### Results for crystals of space group Im-3m: density and volume per atom

Below are the density and volume per atom of 12 crystals of space group Im-3m, all calculated with PBE in VASP.

| crystal | density (g/cm³) | volume per atom (Å³) |
|---|---|---|
| RbSi6 | 2.7 | 22.5 |
| Pb4As | 8.6 | 35.0 |
| Sc4Zn | 3.2 | 25.6 |
| Mo3H | 8.0 | 14.9 |
| Na3Mo | 2.1 | 32.8 |
| Sm3Ta | 8.8 | 29.7 |
| CrGa4 | 6.0 | 18.2 |
| Zr7Cl | 6.2 | 22.4 |
| La | 5.8 | 40.1 |
| Al4As | 2.8 | 21.6 |
| TiH4 | 2.2 | 7.8 |
| Ti5Re3 | 10.7 | 15.5 |

As far as this table goes, knowing the volume per atom tells you little about the density. Density is the mean atomic mass divided by the volume per atom. With the mass in u and the volume in Å³, multiplying by 1.6605 gives g/cm³. Looking at volume per atom, La comes out highest at 40.1 Å³ and TiH4 lowest at 7.8 Å³. Although RbSi6 and Zr7Cl are nearly matched in volume per atom (22.5 Å³ and 22.4 Å³), their density is quite different, 2.7 g/cm³ for RbSi6 and 6.2 g/cm³ for Zr7Cl.